**Crystals of space group I-4m2 that contain phosphorus and their estimated Vickers hardness, maximum zone-centre phonon frequency without LO shift and lattice parameter a**

Below you will find 10 crystals of space group I-4m2 that contain phosphorus. Their estimated Vickers hardness, maximum zone-centre phonon frequency without LO shift and lattice parameter a were computed with r2SCAN in VASP 6.6.1.

| crystal | estimated Vickers hardness (GPa) | max. phonon at Γ, no LO shift (cm⁻¹) | a (Å) |
|---|---|---|---|
| GaB2PN2 | 25.7 | 943.1 | 2.99 |
| Al3P2N | 9.6 | 556.1 | 3.63 |
| Al3AsP2 | 7.5 | 449.2 | 3.92 |
| Al3As2P | 7.2 | 435.3 | 3.97 |
| AlIn4P5 | 5.7 | 414.4 | 4.11 |
| AlIn2AsP2 | 5.5 | 402.3 | 4.11 |
| Ga3As2P | 7.7 | 355.1 | 3.96 |
| In3AsP2 | 4.9 | 321.4 | 4.23 |
| In3As2P | 4.6 | 303.2 | 4.27 |
| GaIn2Sb2P | 4.5 | 288.0 | 4.38 |

On the whole, a larger lattice parameter a goes with a lower maximum zone-centre phonon frequency without LO shift in this table. Expect some exceptions. Not every pair follows this. For AlIn4P5 the lattice parameter a is 4.11 Å and the maximum zone-centre phonon frequency without LO shift is 414.4 cm⁻¹. For Ga3As2P they are 3.96 Å and 355.1 cm⁻¹. So the larger lattice parameter a here comes with the higher maximum zone-centre phonon frequency without LO shift.

These results say nothing about whether each crystal can be made. A few of them exist only on paper.